## Table of crystals that contain germanium with mean nearest-neighbour distance and minimum direct gap

12 crystals that contain germanium, each with its mean nearest-neighbour distance and minimum direct gap. The numbers come from my PBE calculations in the unnamed code. Whether each of these crystals can be made is open. Calculations of this kind do not answer it, and some crystals are purely theoretical.

| crystal | structure | mean nearest-neighbour distance (Å) | minimum direct gap (eV) |
|---|---|---|---|
| SiGe3 | R-3m | 2.438 | 0.33 |
| YNbSiGeS8 | I-4m2 | 2.273 | 0.71 |
| Hf3GeO8 | P-4m2 | 2.014 | 1.03 |
| Si2Ge | P3m1 | 2.393 | 1.12 |
| GeO2 | rutile | 1.899 | 1.23 |
| ZrGeO4 | Cmmm | 1.963 | 1.32 |
| ZnGeO3 | C2/m | 1.874 | 1.35 |
| SiGe3Sn4N8 | P1 | 1.902 | 1.64 |
| Li2GeS3 | Cc | 2.281 | 2.39 |
| AlInSiGeO7 | P1 | 1.746 | 2.91 |
| GeO2 | P6_222 | 1.753 | 3.04 |
| Sc2SiGeO7 | Cm | 1.764 | 4.52 |

A larger mean nearest-neighbour distance tends to go with a smaller minimum direct gap, though not in every case. One exception: Li2GeS3 has a larger mean nearest-neighbour distance than GeO2 (rutile), 2.281 Å against 1.899 Å, but its minimum direct gap is larger, 2.39 eV against 1.23 eV. I also find Si2Ge and YNbSiGeS8 out of line. With 2.393 Å for Si2Ge and 2.273 Å for YNbSiGeS8, Si2Ge has the larger mean nearest-neighbour distance. Its minimum direct gap, 1.12 eV, is still larger than that of YNbSiGeS8, 0.71 eV. Compare YNbSiGeS8 and Li2GeS3: mean nearest-neighbour distance 2.273 Å and 2.281 Å, nearly equal. Minimum direct gap 0.71 eV and 2.39 eV, clearly apart.